Here we have 7 crystals of space group P3m1 that contain carbon. Their lattice parameter a and density of states near the Fermi level were computed with LDA, using VASP.

```
crystal      a (Å)  DOS within 0.2 eV of the Fermi level (states/eV per atom)
Si3Ge2SnC2    3.58                                                      0.129
MoSi3C4       3.07                                                      0.167
Tl2CO         3.74                                                      0.208
HfTiNb2C2N2   3.04                                                      0.233
HfNb2CN2      3.13                                                      0.403
VW3CN3        2.83                                                      0.404
BaSiCO        3.60                                                      0.816
```

For the lattice parameter a, the extremes are Tl2CO (3.74 Å) and VW3CN3 (2.83 Å). There is no obvious pattern linking the density of states near the Fermi level to the lattice parameter a in these results. A mean lattice parameter a of 3.00 Å holds for the 3 crystals that contain nitrogen, while the rest average 3.50 Å.